Calculated shear modulus and bulk modulus for crystals that contain aluminium

The table lists shear modulus and bulk modulus for 13 crystals that contain aluminium, calculated with GFN1-xTB in tblite 0.8.0.

\begin{tabular}{lrrr}
\hline
crystal & structure & shear modulus (GPa) & bulk modulus (GPa) \\
\hline
AlGa2In3As3P3 & Cm & 25 & 63.23 \\
Al2Ga2SbAs3 & C2 & 25 & 60.93 \\
AlP & R-3m & 26 & 55.79 \\
Al4Ga2InAs6P & Cm & 27 & 64.54 \\
Al4SbP3 & Amm2 & 32 & 71.51 \\
Al6GaInAs2P6 & Cm & 33 & 68.22 \\
Al3AsP2 & Cmc2\_1 & 35 & 69.28 \\
Al8AsP7 & Pmm2 & 36 & 68.81 \\
Al5AsP4 & R3m & 36 & 69.14 \\
Al5AsP4 & Cm & 36 & 69.43 \\
AlGa2P3 & I-4m2 & 38 & 69.30 \\
Al6GaP7 & R3m & 38 & 68.32 \\
AlB5As2P4 & Cm & 93 & 133.81 \\
\hline
\end{tabular}

Bulk modulus ranges from 55.79 GPa for AlP to 133.81 GPa for AlB5As2P4. On the whole, bulk modulus follows shear modulus. Entries with a higher shear modulus mostly show a higher bulk modulus. Compare Al6GaP7 (shear modulus 38 GPa, bulk modulus 68.32 GPa) with Al4SbP3 (shear modulus 32 GPa, bulk modulus 71.51 GPa). Here the crystal with the higher shear modulus has the lower bulk modulus. Calculations of this kind do not show whether all of these crystals can be made. Some of them exist only on paper.